Listed are 12 crystals that contain bismuth. For each, mean nearest-neighbour distance, band gap and density were calculated with PBE+D3, using SIESTA.

| crystal | structure | mean nearest-neighbour distance (Å) | band gap (eV) | density (g/cm³) |
|---|---|---|---|---|
| Bi2Sb2Te4SeS | Cm | 3.00 | 0.178 | 6.696 |
| BiSbTe2Se | R3m | 3.03 | 0.226 | 6.914 |
| BiSb3Te2Se4 | Pm | 2.90 | 0.316 | 6.319 |
| Bi2IBr | Cm | 3.04 | 0.344 | 6.938 |
| BaCaMg4Bi4 | P2/m | 3.03 | 0.427 | 5.781 |
| KMgBi | P4/nmm | 3.23 | 0.444 | 4.500 |
| LaBiS2O | P4/nmm | 2.55 | 0.816 | 6.174 |
| KBiO2 | R-3m | 2.54 | 0.949 | 6.511 |
| Bi2SeO2 | R-3m | 2.50 | 1.037 | 8.479 |
| BiF5 | I4/m | 2.06 | 1.299 | 5.343 |
| CdBiBrO2 | P2_1/m | 2.33 | 2.622 | 6.854 |
| CdBiClO2 | P2_1/m | 2.29 | 2.846 | 6.556 |

Crystals with a larger mean nearest-neighbour distance tend to have a smaller band gap. The tendency does not hold for KMgBi compared with Bi2Sb2Te4SeS. Although KMgBi has the larger mean nearest-neighbour distance (3.23 Å, against 3.00 Å for Bi2Sb2Te4SeS), its band gap of 0.444 eV is larger than the 0.178 eV of Bi2Sb2Te4SeS.

Another case: BaCaMg4Bi4 has a larger mean nearest-neighbour distance than BiSb3Te2Se4 (3.03 Å vs. 2.90 Å), while the band gap of BaCaMg4Bi4 (0.427 eV) is larger than that of BiSb3Te2Se4 (0.316 eV). Of all entries, CdBiClO2 has the largest band gap, at 2.846 eV, and Bi2Sb2Te4SeS the smallest, at 0.178 eV. The 5 crystals that contain oxygen have a mean band gap of 1.654 eV. For the others, the mean is 0.462 eV. Band gaps from PBE+D3 generally underestimate measured values. Not all of these crystals are necessarily makeable. The calculations do not address this, and some crystals exist only on paper.